## Molybdenum-doped crystals: substitution energy and density of states near the Fermi level

Below are PBEsol results for 9 molybdenum-doped crystals. The calculations were run in GPAW and give the substitution energy and density of states near the Fermi level of each crystal.

| crystal | crystal structure | defect | substitution energy (eV) | DOS within 0.4 eV of the Fermi level (states/eV per atom) |
|---|---|---|---|---|
| Hf2S | P6_3/mmc | Mo-doped, cell of 24 atoms | 1.80 | 0.572 |
| Ti2Cu | I4/mmm | Mo-doped, cell of 27 atoms | 0.90 | 0.887 |
| NbSbTe4 | P2/m | Mo-doped, cell of 24 atoms | 0.95 | 0.532 |
| TiAl2 | I4_1/amd | Mo-doped, cell of 24 atoms | 0.84 | 0.498 |
| TiAl2W3C2 | P3m1 | Mo-doped, cell of 32 atoms | -0.43 | 0.446 |
| OsB2 | Pmmn | Mo-doped, cell of 24 atoms | -0.88 | 0.196 |
| Ta | bcc | Mo-doped, cell of 32 atoms | -0.34 | 1.227 |
| Ti2CrN3 | P-3m1 | Mo-doped, cell of 24 atoms | 2.98 | 0.452 |
| TiNbCo4 | F-43m | Mo-doped, cell of 24 atoms | 0.72 | 1.480 |

Within this set, the density of states near the Fermi level does not follow the substitution energy in any evident way. Of all crystals listed, Mo-doped Ti2CrN3 has the highest substitution energy (2.98 eV). Mo-doped OsB2 has the lowest substitution energy (-0.88 eV).

Only neutral defects are included. Their energies assume that atoms are exchanged with the pure elements.